This page collects calculated change in volume per atom, distance to the site's neighbours and substitution energy for 8 bismuth-doped crystals. The calculations used PET-OMAD-S in UPET.

```
crystal   crystal structure                      defect  change in volume (%)  mean distance to neighbours (Å)  substitution energy (eV)
Mg3Zn2O5             I4/mmm  Bi-doped, cell of 50 atoms                 4.215                           2.3092                       6.5
Ni3Si            Cu3Au type  Bi-doped, cell of 32 atoms                 3.486                           2.5845                       3.3
MgSc2Se4           I4_1/amd  Bi-doped, cell of 28 atoms                 2.753                           2.7438                       2.9
SiGe               wurtzite  Bi-doped, cell of 36 atoms                 2.113                           2.6402                       1.3
Si5Ge7                   C2  Bi-doped, cell of 36 atoms                 2.097                           2.6978                       1.2
CdSnSb2                 R3m  Bi-doped, cell of 28 atoms                 0.881                           3.0098                       0.5
Li3Pb                 Fm-3m  Bi-doped, cell of 32 atoms                 0.175                           2.8561                      -0.7
SnPbSeS                 R3m  Bi-doped, cell of 28 atoms                -0.036                           2.9045                       0.6
```

On the whole, the substitution energy is higher in crystals whose change in volume per atom is larger. Compare Bi-doped CdSnSb2 (change in volume per atom 0.881 %, substitution energy 0.5 eV) with Bi-doped SnPbSeS (change in volume per atom -0.036 %, substitution energy 0.6 eV). Here the crystal with the larger change in volume per atom has the lower substitution energy. The largest change in volume per atom in the table belongs to Bi-doped Mg3Zn2O5, at 4.215 %. The smallest belongs to Bi-doped SnPbSeS, at -0.036 %. All defects here carry no charge. The energies assume atoms are exchanged with the pure elements.